The table below lists the degree of spin polarisation near the Fermi level, density of states near the Fermi level and net spin moment per atom of 8 crystals that contain platinum, calculated at the r2SCAN level with VASP. Structural relaxation was carried out separately, with PBE, prior to these calculations. Unlike the other columns, the mean atomic mass is fixed by the formula and not calculated.

\begin{tabular}{lrrrrr}
\hline
crystal & structure & degree of spin polarisation (\%) & DOS within 0.2 eV of the Fermi level (states/eV per atom) & mean atomic mass (u) & net moment per atom (μB) \\
\hline
VPtSi & half-Heusler & 100 & 0.64 & 91.37 & 0.3 \\
Ni5Pt & Pmmm & 73 & 1.24 & 81.42 & 0.7 \\
Fe2Ni3Pt2 & I4/mmm & 67 & 0.98 & 96.85 & 1.3 \\
Fe2Ni3Pt3 & P-4m2 & 49 & 0.60 & 109.13 & 1.3 \\
MnFeNi3Pt3 & P-4m2 & 32 & 0.42 & 109.01 & 1.3 \\
FeCoPt & P3m1 & 60 & 0.83 & 103.29 & 1.7 \\
Fe2NiPt & P2/m & 64 & 0.86 & 91.37 & 1.8 \\
MnFePt2 & I-4m2 & 30 & 0.44 & 125.24 & 2.0 \\
\hline
\end{tabular}

The data suggest that the degree of spin polarisation near the Fermi level is generally lower for crystals with a higher mean atomic mass. Compare VPtSi with Ni5Pt: mean atomic mass 91.37 u against 81.42 u, degree of spin polarisation near the Fermi level 100 % against 73 %. Here the higher mean atomic mass comes with a higher degree of spin polarisation near the Fermi level, contrary to the tendency. VPtSi shows the highest degree of spin polarisation near the Fermi level in the table, at 100 %, whilst MnFePt2 shows the lowest, at 30 %.